Calculations with PBEsol, carried out in VASP, yielded the minimum direct gap and longitudinal speed of sound of the 10 crystals that contain oxygen shown in the table.

\begin{tabular}{lrrr}
\hline
crystal & structure & minimum direct gap (eV) & longitudinal speed of sound (km/s) \\
\hline
Mg4TiSiO8 & F-43m & 4.65 & 9.10 \\
NaLiTa2O6 & Fm-3m & 2.26 & 7.36 \\
ZrGeO3 & cubic perovskite & 1.79 & 7.17 \\
YTaO4 & Cmmm & 2.70 & 6.45 \\
Sc2TiSiO7 & Cm & 4.17 & 8.07 \\
Si3SnO8 & Immm & 3.52 & 9.43 \\
AlInCdO4 & R3m & 1.09 & 5.91 \\
Pb2SeSO6 & Pm & 2.92 & 3.46 \\
ZrO2 & Pca2\_1 & 3.96 & 7.58 \\
Ta2Hg2O7 & Fd-3m & 1.00 & 5.18 \\
\hline
\end{tabular}

With 9.43 km/s, the longitudinal speed of sound of Si3SnO8 is the highest in the table. That of Pb2SeSO6, 3.46 km/s, is the lowest. In most cases, the minimum direct gap is larger where the longitudinal speed of sound is higher. An exception is formed by ZrGeO3 and Pb2SeSO6: ZrGeO3 has the higher longitudinal speed of sound (7.17 km/s against 3.46 km/s), yet its minimum direct gap is smaller (1.79 eV against 2.92 eV). Likewise, Si3SnO8 is found to have a higher longitudinal speed of sound than Sc2TiSiO7, 9.43 km/s as opposed to 8.07 km/s, while its minimum direct gap is nevertheless smaller, with 3.52 eV for Si3SnO8 and 4.17 eV for Sc2TiSiO7.